We look at 12 films that contain nitrogen in this table. The columns hold the density of states near the Fermi level, mean nearest-neighbour distance and surface energy. Every value was calculated with the unnamed plane-wave code using r2SCAN.

| crystal | crystal structure | film | DOS within 0.2 eV of the Fermi level (states/eV per atom) | mean nearest-neighbour distance (Å) | surface energy (J/m²) |
|---|---|---|---|---|---|
| Cr2N(10-10) | P-31m | 16.3 Å | 0.90 | 1.8917 | 2.60 |
| TiNbCN(11-20) | R3m | 4.6 Å | 0.46 | 2.0759 | 3.18 |
| HfMoCN(11-20) | P3m1 | 4.5 Å | 0.69 | 2.0777 | 2.82 |
| ZrHfTiN3(11-20) | P3m1 | 7.8 Å | 0.48 | 2.0957 | 2.84 |
| MoN(10-10) | P6_3/mmc | 12.4 Å | 0.50 | 2.1264 | 2.22 |
| WN(11-20) | WC type | 8.6 Å | 0.45 | 2.1273 | 1.81 |
| TaMo3N4(10-10) | P-3m1 | 9.9 Å | 0.47 | 2.1298 | 2.21 |
| Hf3N2(11-20) | R-3m | 8.0 Å | 0.55 | 2.1462 | 2.67 |
| TaNb2N3(010) | Amm2 | 8.9 Å | 0.49 | 2.1521 | 3.29 |
| Hf3CN2(110) | I4/mmm | 6.9 Å | 0.21 | 2.2154 | 1.72 |
| ThN(001) | rock salt | 5.1 Å | 1.02 | 2.2462 | 1.29 |
| MgSc2N(11-20) | P6_3/mmc | 4.8 Å | 1.11 | 2.3250 | 1.46 |

In this table, knowing the surface energy of a crystal tells you little about its density of states near the Fermi level. The two are not clearly linked. Which crystal has the highest density of states near the Fermi level? It is MgSc2N(11-20), at 1.11 states/eV per atom. The lowest belongs to Hf3CN2(110), at 0.21 states/eV per atom.